Computed density of states near the Fermi level, mean nearest-neighbour distance and Fermi velocity of crystals that contain nitrogen

I calculated density of states near the Fermi level, mean nearest-neighbour distance and Fermi velocity for 8 crystals that contain nitrogen with PBEsol, using CP2K 2026.2. The results are collected in the table below. Unlike the other values, the mean atomic mass follows from the formula alone.

```
crystal  structure  DOS within 0.2 eV of the Fermi level (states/eV per atom)  mean nearest-neighbour distance (Å)  mean atomic mass (u)  mean Fermi velocity (×10⁵ m/s)
In2AsN       P-4m2                                                      0.178                               2.3400                 79.64                            2.91
BaPbNCl       Pmm2                                                      0.281                               2.6444                 98.50                            4.09
Nb2CN         R-3m                                                      0.320                               2.1984                 52.96                            7.37
TiMoCN         R3m                                                      0.387                               2.1148                 42.46                            5.43
HfWN2       P4/mmm                                                      0.484                               2.1941                 97.59                            6.38
MoN        WC type                                                      0.530                               2.1697                 54.98                            6.42
WMoN2       P4/mmm                                                      0.643                               2.1482                 76.95                            6.02
MoN      rock salt                                                      0.804                               2.1497                 54.98                            6.31
```

- I find the largest mean nearest-neighbour distance for BaPbNCl (2.6444 Å) and the smallest for TiMoCN (2.1148 Å).
- Crystals with a larger mean nearest-neighbour distance mostly have a lower density of states near the Fermi level.
- An exception is MoN (WC type): its mean nearest-neighbour distance (2.1697 Å) is larger than that of TiMoCN (2.1148 Å), yet its density of states near the Fermi level (0.530 states/eV per atom) is higher than that of TiMoCN (0.387 states/eV per atom).
- Although the mean nearest-neighbour distance of MoN (WC type) (2.1697 Å) is close to that of MoN (rock salt) (2.1497 Å), their densities of states near the Fermi level differ clearly, at 0.530 states/eV per atom and 0.804 states/eV per atom.